Table of formation energy and mean nearest-neighbour distance for crystals of space group R3m

For 13 crystals of space group R3m I computed the formation energy and mean nearest-neighbour distance using MACE-MPA-0+D3(BJ) as implemented in MACE 0.3.16. The values are collected below. I did not calculate the mean atomic mass. It comes from the chemical formula alone.

```
crystal    mean atomic mass (u)  formation energy (eV/atom)  mean nearest-neighbour distance (Å)
MoSeS                      69.0                     -0.8422                               2.4516
ZnSiN2                     30.4                     -0.6362                               1.7807
AgBiPI                    118.7                     -0.1151                               2.8140
AgBiAsI                   129.7                     -0.1669                               2.8872
AgBiSbI                   141.4                     -0.1968                               2.9453
K2TaNbO6                   44.8                     -2.7735                               2.1160
HgPbTeSe                  153.6                     -0.0732                               2.8107
Sb2TeSe2                  105.8                     -0.2607                               2.9050
ZnHgSeS                    94.3                     -0.4681                               2.4180
MgCdSe2                    73.7                     -0.9093                               2.5877
Al2Ga3As5                  63.8                     -0.3627                               2.4533
Sn4SeS7                    64.9                     -0.5381                               2.5840
MgSiN2                     20.1                     -1.0064                               1.7841
```

There is a tendency for the mean atomic mass to be higher in crystals whose formation energy is higher, but it does not hold for every pair. An exception I find is Al2Ga3As5, whose formation energy (-0.3627 eV/atom) is higher than that of MgCdSe2 (-0.9093 eV/atom) while its mean atomic mass (63.8 u) is lower than that of MgCdSe2 (73.7 u). AgBiPI and AgBiSbI are another exception: AgBiPI has the higher formation energy (-0.1151 eV/atom against -0.1968 eV/atom), yet its mean atomic mass is lower (118.7 u against 141.4 u). The formation energy drops steadily along AgBiPI -0.1151 eV/atom, AgBiAsI -0.1669 eV/atom, AgBiSbI -0.1968 eV/atom.